**Table of densities of states near the Fermi level for crystals that contain tantalum**

Calculated values of the densities of states near the Fermi level for 10 crystals that contain tantalum are collected in the table. The calculations used PBE+D3(BJ) in VASP. Mean atomic masses come straight from the formula, not from the calculations.

```
crystal            mean atomic mass (u)  DOS within 0.2 eV of the Fermi level (states/eV per atom)
TaSbSe4 (P-6m2)                     103                                                      0.635
TaAlF5 (Immm)                        43                                                      1.040
TiTaSe2S2 (C2/m)                     75                                                      0.423
Ta2PdS6 (C2/m)                       73                                                      0.143
TaSbSe2S2 (P-6m2)                    87                                                      0.599
HfTaSe4 (C2/m)                      113                                                      0.346
TaVH2S6 (R3)                         43                                                      0.312
TaMoTe2Se2 (P3m1)                   115                                                      0.540
TaSn2Se6 (P-3m1)                     99                                                      0.267
TaNbSe2S2 (Cm)                       83                                                      0.680
```

No clear connection between density of states near the Fermi level and mean atomic mass appears among the crystals listed. The density of states near the Fermi level ranges from 0.143 states/eV per atom for Ta2PdS6 to 1.040 states/eV per atom for TaAlF5.